### A comparison of density and formation energy in crystals that contain silver

In the following table, 11 crystals that contain silver are compared by their density and formation energy. These values come from calculations with PBEsol in Quantum ESPRESSO.

```
crystal,structure,density (g/cm³),formation energy (eV/atom)
ZnNiAg,P-62m,9.3,0.105
CuAgAu2,Heusler,15.0,0.016
Al2CuAg2,R3m,7.2,-0.034
Al3Cu2Ag,P4/mmm,6.2,-0.121
Ag4AsF,R-3m,8.7,-0.182
LiAg3O2,Pn-3m,7.1,-0.189
Ag5Cl4F,I4/mmm,5.7,-0.480
Sc3Ag2Ir,P-3m1,8.3,-0.547
K5AgTe3,P-62m,3.0,-0.752
La4Cu2AgAuSe8,P2,7.2,-1.298
ZnAgPO4,I-4,4.7,-1.626
```

Looking at the formation energy, the two ends of the range are ZnNiAg with 0.105 eV/atom and ZnAgPO4 with -1.626 eV/atom. The density and the formation energy seem to follow each other: in most cases, a crystal with a higher density also has a higher formation energy. Sc3Ag2Ir departs from this tendency: its density is higher than that of Al3Cu2Ag (8.3 g/cm³ against 6.2 g/cm³), yet its formation energy is lower (-0.547 eV/atom against -0.121 eV/atom). A further exception is La4Cu2AgAuSe8. Its density is higher than that of Ag5Cl4F (7.2 g/cm³ compared with 5.7 g/cm³), yet its formation energy (-1.298 eV/atom) is lower than that of Ag5Cl4F (-0.480 eV/atom). LiAg3O2 and La4Cu2AgAuSe8 have nearly the same density (7.1 g/cm³ and 7.2 g/cm³), but their formation energy is clearly different, -0.189 eV/atom for LiAg3O2 and -1.298 eV/atom for La4Cu2AgAuSe8.